For 12 crystals of three elements, the minimum direct gap and effective electron mass were calculated with LAK. The calculations were run in VASP, and the results are collected in the table below. The crystal structures had been relaxed with rev-vdW-DF2 before these calculations. The mean atomic mass is determined by the formula and does not depend on the calculations.

| crystal | structure | mean atomic mass (u) | minimum direct gap (eV) | electron mass (mₑ) |
|---|---|---|---|---|
| GeSb2S4 | R3m | 63.5 | 0.3 | 0.313 |
| ZrSn2Se6 | C2/m | 89.2 | 0.9 | 1.265 |
| CdSn3O4 | P4mm | 66.6 | 1.4 | 0.913 |
| Ge3SnS4 | Pm | 58.1 | 1.6 | 0.267 |
| ZnSn3O4 | P4mm | 60.7 | 2.0 | 1.198 |
| SnPbO2 | P4/nmm | 89.5 | 2.0 | 0.322 |
| MgSn3O4 | P4mm | 55.6 | 2.1 | 0.488 |
| CdPSe3 | R-3 | 76.1 | 2.2 | 0.230 |
| WMoO6 | Pmc2_1 | 47.0 | 2.8 | 0.831 |
| InB5N6 | Cm | 21.1 | 3.6 | 0.615 |
| AlB5N6 | Amm2 | 13.8 | 3.6 | 0.671 |
| B2SeC | R3m | 28.2 | 3.6 | 0.520 |

The effective electron mass ranges from 0.230 mₑ for CdPSe3 to 1.265 mₑ for ZrSn2Se6. The mean atomic mass and the effective electron mass appear to vary independently of each other within this set. With mean atomic masses of 89.2 u and 89.5 u, ZrSn2Se6 and SnPbO2 are close in mean atomic mass. In effective electron mass they are far apart, at 1.265 mₑ and 0.322 mₑ.